## Computed values of density, volume per atom and formation energy for crystals of space group Cmmm that contain ruthenium

The table below lists the density, volume per atom and formation energy of 15 crystals of space group Cmmm that contain ruthenium, as calculated with PBEsol in VASP. The column for mean atomic mass follows from the formula of each crystal and does not depend on the calculations.

| crystal | density (g/cm³) | mean atomic mass (u) | volume per atom (Å³) | formation energy (eV/atom) |
|---|---|---|---|---|
| Al6Cu2Ru | 4.472 | 43.3 | 16.09 | -0.2108 |
| RuSnS4 | 4.830 | 58.0 | 19.94 | -0.2035 |
| Al4CuRu | 5.423 | 45.4 | 13.91 | -0.3516 |
| RuPbS4 | 5.619 | 72.8 | 21.50 | 0.0095 |
| NiRu3Si8 | 5.657 | 48.9 | 14.35 | -0.3704 |
| RuMo3Si8 | 5.689 | 51.1 | 14.92 | -0.2450 |
| VRuO4 | 6.044 | 36.0 | 9.89 | -1.7992 |
| NbRuO4 | 6.473 | 43.0 | 11.03 | -1.9228 |
| Al2CuRu | 6.958 | 54.6 | 13.04 | -0.5125 |
| LaYRu4Si4 | 7.364 | 74.4 | 16.79 | -0.9069 |
| Al8CoCuRh2Ru4 | 7.601 | 59.3 | 12.95 | -0.7328 |
| TaRuO4 | 8.637 | 57.7 | 11.09 | -1.9842 |
| NbRuW2O8 | 8.653 | 57.5 | 11.03 | -2.0397 |
| RuWO4 | 8.989 | 58.2 | 10.74 | -1.6172 |
| TaNb2Ru9 | 12.363 | 106.4 | 14.29 | -0.1460 |

As a rule, those crystals whose volume per atom is larger also have a formation energy that is higher. Not every crystal fits. LaYRu4Si4 has a larger volume per atom than Al4CuRu (16.79 Å³ against 13.91 Å³), but a lower formation energy (-0.9069 eV/atom against -0.3516 eV/atom). Similarly, whereas TaRuO4 has a larger volume per atom than RuWO4 (11.09 Å³ and 10.74 Å³ respectively), the formation energy of TaRuO4 is lower than that of RuWO4, with values of -1.9842 eV/atom and -1.6172 eV/atom. Of all the entries, RuPbS4 shows the largest volume per atom (21.50 Å³) and VRuO4 the smallest (9.89 Å³). Along the series VRuO4 9.89 Å³, NbRuO4 11.03 Å³, TaRuO4 11.09 Å³, which differ only in one element from the same group, the volume per atom becomes larger at each step. A mean volume per atom of 10.76 Å³ is found for the 5 entries that contain oxygen, against 15.78 Å³ for the rest of the table.